Calculated minimum direct gap and maximum atomic spin moment of crystals that contain manganese

For 6 crystals that contain manganese, the minimum direct gap and maximum atomic spin moment are given in the following table. The values were obtained from calculations with SCAN in VASP 6.6.1. A different method, PBE, had been used to relax the crystal structures before these calculations were made. It should be kept in mind that the mean atomic mass follows from the formula and is not a result of the calculations.

```
crystal  structure  minimum direct gap (eV)  mean atomic mass (u)  max. spin moment of an atom (μB)
Mn2SO         R-3m                      1.8                    39                             4.340
MgMn2O4       Fddd                      1.7                    28                             3.649
TiMnO3         R3c                      1.5                    30                             4.417
MnS      NiAs type                      1.1                    43                             4.222
Mn2TeSe      P-6m2                      1.1                    79                             4.244
MnTe     NiAs type                      1.0                    91                             4.218
```

It can be seen that minimum direct gap and mean atomic mass mostly run in opposite directions: the crystals with a larger minimum direct gap usually have a lower mean atomic mass. The trend does not hold everywhere. Compared with MgMn2O4, Mn2SO has a larger minimum direct gap (1.8 eV against 1.7 eV), but its mean atomic mass is higher (39 u against 28 u). The table can be split into the 3 crystals that contain oxygen and the rest. The mean minimum direct gap is 1.7 eV for the first group and 1.1 eV for the second.